# Debye temperature, maximum zone-centre phonon frequency without LO shift and minimum optical phonon frequency of crystals that contain iron

The table below holds 18 crystals that contain iron. Its columns give the Debye temperature, maximum zone-centre phonon frequency without LO shift and minimum optical phonon frequency. The values come from calculations with MACE-MPA-0 in MACE. The column for mean atomic mass comes from the chemical formula alone.

| crystal | elastic Debye temperature (K) | max. phonon at Γ, no LO shift (cm⁻¹) | mean atomic mass (u) | min. optical phonon at Γ (cm⁻¹) |
|---|---|---|---|---|
| Fe2Co3Ni3 (P-4m2) | 472.57 | 248 | 58.07 | 142.7 |
| FeCoAs2 (Pmn2_1) | 458.20 | 287 | 66.16 | 123.0 |
| ScFe5 (P6/mmm) | 480.07 | 264 | 54.03 | 118.5 |
| GaFe2P (P2_1) | 458.29 | 328 | 53.10 | 117.4 |
| Fe4Co3Ni (Im-3m) | 482.12 | 268 | 57.36 | 116.4 |
| Fe2CoNi9 (Cmmm) | 516.81 | 265 | 58.24 | 115.4 |
| Fe3CoNi8 (Pmmm) | 510.21 | 265 | 58.00 | 110.7 |
| FeCo2Ni (Pmm2) | 426.73 | 243 | 58.10 | 102.3 |
| FeNi6Pt (Fm-3m) | 437.63 | 279 | 75.39 | 100.7 |
| Fe2Pd (C2/c) | 293.32 | 214 | 72.70 | 93.5 |
| MnFe2Ni6Pd3 (Pmm2) | 436.80 | 249 | 69.84 | 91.3 |
| FeCoPt (C2/m) | 339.22 | 223 | 103.29 | 82.8 |
| Fe5CuRh4 (P4/m) | 319.11 | 235 | 75.44 | 81.6 |
| Fe3Ni2Pt (Pmma) | 391.50 | 250 | 80.00 | 78.0 |
| FeSiPb (Ima2) | 243.29 | 196 | 97.04 | 60.8 |
| SmGa2FeNi (I-4m2) | 226.62 | 220 | 80.87 | 60.0 |
| Fe8Co7Ni (P4/mmm) | 511.80 | 265 | 57.37 | 59.0 |
| Hf2FePt3 (R-3m) | 299.86 | 309 | 166.34 | −43.4 |

The highest Debye temperature in the table is that of Fe2CoNi9. The lowest is that of SmGa2FeNi. Crystals with a higher Debye temperature mostly have a lower mean atomic mass. This is a tendency, not a strict rule. An exception appears with Fe2CoNi9 and GaFe2P. Of the two, Fe2CoNi9 has the higher Debye temperature: 516.81 K versus 458.29 K. Its mean atomic mass, however, is higher: 58.24 u versus 53.10 u. Split the table into two groups. The 8 crystals that contain cobalt average 464.71 K in Debye temperature. The rest average 358.65 K. Read the negative entries in this table as imaginary phonon frequencies. Such frequencies indicate that the crystal is not stable in the given structure.